The table below lists the defect formation energy, gap between filled and empty levels and maximum shift of a host atom of 12 point defects in crystals that contain gallium, calculated with r2SCAN in the unnamed code.

```
crystal        crystal structure                                                       defect  defect formation energy (eV)  gap between filled and empty levels (eV)  max. shift of a host atom (Å)
Ga6As3P2N                     Cm                   Ga vacancy (site 2 of 6), cell of 35 atoms                          4.16                                       0.0                           0.37
GaInAs2                      R3m                          As-on-In antisite, cell of 28 atoms                          1.95                                       0.1                           0.12
GaIn3N4                    P-43m                            In interstitial, cell of 33 atoms                          6.04                                       0.0                           2.18
Al5Ga2InAs2P6                 P1             As-on-P antisite (site 6 of 6), cell of 32 atoms                          0.17                                       1.8                           0.06
RbGaSbH                     P3m1                            Ne interstitial, cell of 37 atoms                          0.61                                       1.1                           0.18
Sc2GaIn2N5                    Cm            In-on-Sc antisite (site 1 of 2), cell of 30 atoms                          4.53                                       1.9                           0.06
AlGa2In5Sb8                 Amm2  Ga-on-Sb antisite (next to 2 Ga and 2 In), cell of 32 atoms                          1.45                                       0.0                           0.22
GaInAsP                     Pmm2                   P vacancy (next to 4 Ga), cell of 23 atoms                          3.14                                       0.0                           0.95
Al3GaO6                       Cm                   Al vacancy (site 1 of 3), cell of 29 atoms                         13.25                                       0.4                           0.38
Ga4In2SeS5                     –             S vacancy (site 1 of 5), sheet, cell of 35 atoms                          3.53                                       1.0                           0.38
Ga3InSb4                    Amm2                  Sb vacancy (next to 4 Ga), cell of 31 atoms                          3.42                                       0.0                           0.56
Al3Ga5N8                    P3m1            Al-on-Ga antisite (site 5 of 5), cell of 48 atoms                         -1.97                                       3.0                           0.06
```

The maximum shift of a host atom mostly falls as the gap between filled and empty levels rises. The Al vacancy in Al3GaO6 and the Ga-on-Sb antisite in AlGa2In5Sb8 go against this: the Al vacancy in Al3GaO6 has a gap between filled and empty levels of 0.4 eV and the Ga-on-Sb antisite in AlGa2In5Sb8 one of 0.0 eV, but the maximum shift of a host atom is 0.38 Å for the Al vacancy in Al3GaO6 and 0.22 Å for the Ga-on-Sb antisite in AlGa2In5Sb8, so that of the Al vacancy in Al3GaO6 is larger.

Defect energies are given for neutral defects, with atoms exchanged with the pure elements.